Each row is one of 8 crystals of two elements, and the columns give its shear modulus, Poisson's ratio, Debye temperature and volume per atom as calculated with PBEsol using the unnamed code.

```
crystal  structure  shear modulus (GPa)  Poisson's ratio  elastic Debye temperature (K)  volume per atom (Å³)
SnC7         P-43m                  204            0.209                           1025                   8.0
TiSi2         Fddd                  120            0.189                            735                  13.8
TaSi2         Fddd                  121            0.231                            494                  14.4
WMo3         Fm-3m                  131            0.303                            429                  15.4
AuP2        P2_1/c                   36            0.258                            271                  18.5
CdO       wurtzite                   16            0.425                            209                  16.1
Hf2Ta3        C2/m                   42            0.378                            205                  19.0
PtBi     NiAs type                   34            0.373                            180                  22.6
```

In most cases a crystal with a higher Debye temperature than another has a smaller volume per atom. One pair that goes against it is AuP2 (Debye temperature 271 K, volume per atom 18.5 Å³) and CdO (Debye temperature 209 K, volume per atom 16.1 Å³). AuP2 has the higher Debye temperature, yet its volume per atom is larger. The volume per atom ranges from 8.0 Å³ for SnC7 up to 22.6 Å³ for PtBi.